**Fermi velocities of crystals of four elements**

Take 9 crystals of four elements. Their Fermi velocities were worked out with optB88-vdW in SIESTA, and that is what the table shows. The starting point is a set of structures relaxed with PBEsol, a different method from the one behind these results. Unlike the other columns, the mean atomic mass follows from the formula alone.

```
crystal,structure,mean Fermi velocity (×10⁵ m/s),mean atomic mass (u)
CdFeSO,R3m,1.836,54
TiCrCN,R3m,2.567,31
TaNbAsP,Imm2,3.252,95
CdCoIrSi,P4mm,3.863,98
MgZrInRu,P4mm,4.141,83
ScGaAgPt,F-43m,5.998,104
GaInAgPt,F-43m,9.104,122
GaCdAgPt,F-43m,9.899,121
LiGaAgPt,F-43m,10.086,95
```

- If you run down the column, LiGaAgPt has the highest Fermi velocity at 10.086 ×10⁵ m/s, and CdFeSO has the lowest at 1.836 ×10⁵ m/s.
- Looking across the table, a higher mean atomic mass tends to come with a higher Fermi velocity.
- The tendency does not hold for every pair. ScGaAgPt has the higher mean atomic mass (104 u against 95 u for LiGaAgPt), yet its Fermi velocity of 5.998 ×10⁵ m/s is lower than that of LiGaAgPt, at 10.086 ×10⁵ m/s.
- Of the crystals here, 4 contain gallium. Their mean Fermi velocity is 8.772 ×10⁵ m/s, against 3.132 ×10⁵ m/s for the others.

These calculations don't tell us whether all of these crystals can actually be made, and some of them exist only on paper.